Table of density, volume per atom and Fermi velocity for crystals of the Cu3Au type

Listed here are 9 crystals of the Cu3Au type with their density, volume per atom and Fermi velocity. The values were calculated with vdW-DF-C09, using SIESTA.

| crystal | density (g/cm³) | volume per atom (Å³) | mean Fermi velocity (×10⁵ m/s) |
|---|---|---|---|
| ScGa3 | 6.2 | 16.931 | 6.1 |
| VZn3 | 7.8 | 13.183 | 3.8 |
| FeNi3 | 9.0 | 10.646 | 3.0 |
| VRu3 | 11.0 | 13.367 | 4.5 |
| VRh3 | 11.2 | 13.351 | 4.9 |
| TaRu3 | 14.0 | 14.408 | 4.9 |
| ScIr3 | 17.4 | 14.807 | 4.2 |
| VIr3 | 19.0 | 13.725 | 4.8 |
| TaIr3 | 21.3 | 14.739 | 6.1 |

Although the volume per atom of ScIr3 (14.807 Å³) is close to that of TaIr3 (14.739 Å³), the Fermi velocity is 4.2 ×10⁵ m/s for the one and 6.1 ×10⁵ m/s for the other. As a rule, though not without exceptions, the crystals whose volume per atom is larger also have the higher Fermi velocity. The tendency does not hold for ScIr3 and VRh3. With a volume per atom of 14.807 Å³, ScIr3 exceeds VRh3 (13.351 Å³), while its Fermi velocity of 4.2 ×10⁵ m/s is lower than the 4.9 ×10⁵ m/s of VRh3.